# Films that contain oxygen: ionisation energy, minimum direct gap and electron affinity

For this part of the report we calculated the ionisation energy, minimum direct gap and electron affinity of 6 films that contain oxygen using vdW-DF-cx in VASP, and the results are collected in the table. The geometries were relaxed first, using PBE, and then kept fixed for these calculations.

\begin{tabular}{lrrrrr}
\hline
crystal & crystal structure & film & ionisation energy (eV) & minimum direct gap (eV) & electron affinity (eV) \\
\hline
MgPbO2(100) & P4/nmm & 9.6 Å & 5.1 & 1.417 & 3.6 \\
SiO2(001) & P4\_12\_12 & 5.3 Å & 8.1 & 3.280 & 4.8 \\
HfTiO4(010) & Pc & 5.0 Å & 7.8 & 3.309 & 4.5 \\
YNbO4(001) & P2/c & 10.6 Å & 7.3 & 3.497 & 3.9 \\
ZrO2(100) & P4\_2/nmc & 7.2 Å & 6.1 & 3.583 & 2.6 \\
SiGeO4(110) & C222\_1 & 15.2 Å & 8.3 & 3.982 & 4.4 \\
\hline
\end{tabular}

Most of the time, the crystals whose ionisation energy is higher are also the ones whose electron affinity is larger. One case that goes against this is ZrO2(100) compared with MgPbO2(100). With an ionisation energy of 6.1 eV against 5.1 eV, ZrO2(100) has the higher ionisation energy, but its electron affinity of 2.6 eV is smaller than the 3.6 eV of MgPbO2(100). The electron affinity ranges from 2.6 eV for ZrO2(100) up to 4.8 eV for SiO2(001).